Results for crystals of space group Pa-3: density and mean nearest-neighbour distance

The table lists the density and mean nearest-neighbour distance of 11 crystals of space group Pa-3, calculated with PET-OMat-S in UPET.

| crystal | density (g/cm³) | mean nearest-neighbour distance (Å) |
|---|---|---|
| ReTe2 | 10.390 | 2.6999 |
| GeP2 | 4.052 | 2.2712 |
| InHO2 | 6.260 | 1.4683 |
| NbAs2 | 6.056 | 2.5758 |
| PdTe2 | 8.027 | 2.7683 |
| PdS2 | 5.377 | 2.2104 |
| MgS2 | 2.541 | 2.2702 |
| PtSb2 | 10.372 | 2.7153 |
| ScHO2 | 3.591 | 1.4515 |
| GeO2 | 6.413 | 1.9481 |
| MnSe2 | 7.181 | 2.4091 |

On the whole, the density is higher where the mean nearest-neighbour distance is larger, although the tendency is not strict. The tendency does not hold for GeP2 compared with InHO2. With mean nearest-neighbour distance values of 2.2712 Å and 1.4683 Å, their densities are 4.052 g/cm³ and 6.260 g/cm³, so the density of GeP2 is lower. Values of the density range from 2.541 g/cm³ for MgS2 to 10.390 g/cm³ for ReTe2.